Table of mean nearest-neighbour distance and work function for films with (001) faces

Below are mean nearest-neighbour distance and work function of 9 films with (001) faces. All values were calculated in GPAW with PBE.

| crystal | crystal structure | film | mean nearest-neighbour distance (Å) | work function (eV) |
|---|---|---|---|---|
| TiMoC2(001) | – | 9 Å, Mo at the surface | 2.068 | 3.861 |
| Al(001) | fcc | 8.0 Å | 2.858 | 4.258 |
| Ta4Nb2V3C9(001) | – | 14 Å, Nb at the surface | 2.134 | 3.704 |
| Ta3Nb2C5(001) | – | 11 Å, Nb at the surface | 2.189 | 3.579 |
| Ga(001) | Cmce | 9.3 Å | 2.559 | 4.102 |
| MgZnAg(001) | – | 10 Å, Ag at the surface | 2.833 | 4.316 |
| Al2Co(001) | P2/m | 19.0 Å | 2.492 | 4.396 |
| TiN(001) | rock salt | 6.4 Å | 2.064 | 2.868 |
| ScTiP2(001) | – | 11 Å, Ti at the surface | 2.498 | 4.235 |

Where the work function is larger, the mean nearest-neighbour distance is mostly larger as well. Compared with Ta3Nb2C5(001), TiMoC2(001) has the larger work function (3.861 eV against 3.579 eV), yet its mean nearest-neighbour distance of 2.068 Å is smaller than the 2.189 Å of Ta3Nb2C5(001). Al2Co(001) and Al(001) also depart from the tendency: the work function of Al2Co(001) is larger (4.396 eV against 4.258 eV), but its mean nearest-neighbour distance is smaller (2.492 Å against 2.858 Å). Of all entries, Al2Co(001) has the largest work function and TiN(001) the smallest work function, at 4.396 eV and 2.868 eV.